### Calculated formation energy, maximum zone-centre phonon frequency without LO shift and minimum optical phonon frequency of crystals of space group I-4m2

Here we look at 12 crystals of space group I-4m2. For each one, the table gives the formation energy, maximum zone-centre phonon frequency without LO shift and minimum optical phonon frequency, calculated with LDA using SIESTA.

| crystal | formation energy (eV/atom) | max. phonon at Γ, no LO shift (cm⁻¹) | min. optical phonon at Γ (cm⁻¹) |
|---|---|---|---|
| Hf2SiGeO8 | -3.2869 | 997 | 95.04 |
| YSc2InN4 | -1.8600 | 522 | 142.47 |
| AlGa2As2N | -0.3194 | 470 | 72.02 |
| Al2CuAsS2 | -0.7948 | 458 | 74.54 |
| Ge2Sn3C | 0.4865 | 452 | 46.60 |
| Al3AsP2 | -0.5611 | 445 | 102.30 |
| Al2CuAsSe2 | -0.5345 | 407 | 61.53 |
| Al2CuAsTe2 | -0.3061 | 373 | 54.81 |
| AlIn2Sb2N | 0.0428 | 365 | 33.73 |
| AlGa2SbAs2 | -0.2887 | 363 | 58.48 |
| In3SbP2 | -0.1224 | 308 | 42.94 |
| GeSb2S4 | -0.3166 | 231 | -127.22 |

Crystals with a higher minimum optical phonon frequency mostly have a lower formation energy. Here is one case that does not fit: the minimum optical phonon frequency is 46.60 cm⁻¹ for Ge2Sn3C and -127.22 cm⁻¹ for GeSb2S4, while the formation energy is 0.4865 eV/atom for Ge2Sn3C and -0.3166 eV/atom for GeSb2S4, so Ge2Sn3C has the higher formation energy of the two. The formation energy runs from -3.2869 eV/atom for Hf2SiGeO8 up to 0.4865 eV/atom for Ge2Sn3C.

If you spot a negative number among the phonon frequencies below, read it as an imaginary frequency. Imaginary frequencies mean the structure is not stable in the form shown.